## Calculated Fermi velocity and mean nearest-neighbour distance of crystals that contain lithium

Each row holds one of 6 crystals that contain lithium, together with its Fermi velocity and mean nearest-neighbour distance. The values come from PBEsol+SOC calculations run in VASP.

```
crystal	structure	mean Fermi velocity (×10⁵ m/s)	mean nearest-neighbour distance (Å)
LiY2Ru	Heusler	4.5	2.9728
LiRuPb2	Heusler	4.5	2.8960
LiIn	Fd-3m	5.7	2.9333
LiIn2Ru	Heusler	6.3	2.7839
LiGa2Ru	Heusler	7.1	2.5926
LiIn	CsCl type	12.0	2.8903
```

A higher Fermi velocity usually comes with a smaller mean nearest-neighbour distance in this table, with some exceptions. Not every pair follows this. LiIn (Fd-3m) has a higher Fermi velocity than LiRuPb2, 5.7 ×10⁵ m/s against 4.5 ×10⁵ m/s, yet its mean nearest-neighbour distance is larger: 2.9333 Å against 2.8960 Å. At the top end of the mean nearest-neighbour distance range stands LiY2Ru with 2.9728 Å. The bottom end is LiGa2Ru with 2.5926 Å.